The table below lists the Debye temperature, shear modulus and formation energy of 6 crystals that contain rubidium. All values were calculated with LDA in GPAW.

| crystal | structure | elastic Debye temperature (K) | shear modulus (GPa) | formation energy (eV/atom) |
|---|---|---|---|---|
| RbPbI3 | cubic perovskite | 116.8 | 7.65 | −1.21 |
| CsRbMgSe2 | P-4m2 | 171.1 | 10.91 | −0.87 |
| RbScSe2 | R-3m | 280.6 | 29.28 | −1.66 |
| RbMg4As2P | P4/mmm | 283.9 | 19.33 | −0.67 |
| RbYS2 | R-3m | 319.7 | 31.51 | −2.04 |
| RbNiF3 | cubic perovskite | 445.0 | 51.85 | −2.31 |

The formation energy ranged from −2.31 eV/atom for RbNiF3 to −0.67 eV/atom for RbMg4As2P. I found that a higher shear modulus usually went together with a lower formation energy. An exception to this was RbMg4As2P: its shear modulus (19.33 GPa) was higher than that of RbPbI3 (7.65 GPa), but its formation energy (−0.67 eV/atom) was higher than that of RbPbI3 (−1.21 eV/atom).